# Table of mean nearest-neighbour distance and density for crystals that contain silver

For 18 crystals that contain silver, the mean nearest-neighbour distance and density were calculated with PBE using the unnamed plane-wave code, and the results are collected below. The mean atomic mass is taken from the formulas. It is not an output of the calculations.

```
crystal              mean atomic mass (u)  mean nearest-neighbour distance (Å)  density (g/cm³)
Li4Ag4SO3 (Imm2)                     44.9                               2.0436              4.7
AgSbO3 (C2/c)                        55.5                               1.9763              5.3
KYAg8 (C2/m)                         99.1                               2.8787              7.2
Na8InAg3Pb4 (P-6m2)                  90.7                               3.1406              5.1
SrAg2As2 (I4/mmm)                    90.6                               2.8169              6.6
In3Ag5O4 (P2)                        79.0                               2.1368              6.6
CuAg2Sn (P-6m2)                      99.5                               2.7934              8.8
LiY6Ag (P-6m2)                       81.0                               3.3621              4.7
GaCoAgSb (Pmn2_1)                    89.6                               2.5330              8.5
In8Ni3Ag (P422)                     100.2                               2.7439              8.3
In2Cd3Ag3 (Fmmm)                    111.3                               3.0742              8.8
AlGaAg2Se4 (I-42m)                   78.5                               2.5012              5.1
CoAgGe2 (Pmn2_1)                     78.0                               2.4486              7.7
CaAgAs (P-62m)                       74.3                               2.8461              5.7
KAgHN (R3m)                          40.5                               1.7687              3.9
VAgO3 (C2/c)                         41.4                               1.8053              4.3
AlAg6Bi (Pmm2)                      110.4                               2.8905              9.5
NaAgO (R3m)                          49.0                               2.3548              5.1
```

The mean atomic mass is usually higher where the density is higher. CoAgGe2 runs against this trend: its density is higher than that of Na8InAg3Pb4 (7.7 g/cm³ against 5.1 g/cm³), yet its mean atomic mass is lower (78.0 u against 90.7 u). Density is mean atomic mass over volume per atom, so the heavier atoms of Na8InAg3Pb4 are more than offset by their larger volume per atom (29.317 Å³ against 16.787 Å³). For this reason Na8InAg3Pb4 is less dense than CoAgGe2. A further departure occurs for AgSbO3 and LiY6Ag: although AgSbO3 has a higher density (5.3 g/cm³ versus 4.7 g/cm³), its mean atomic mass (55.5 u) is lower than that of LiY6Ag (81.0 u). Although the atoms of LiY6Ag are heavier, its density is below that of AgSbO3. Its volume per atom of 28.710 Å³, compared with 17.530 Å³ for AgSbO3, accounts for this.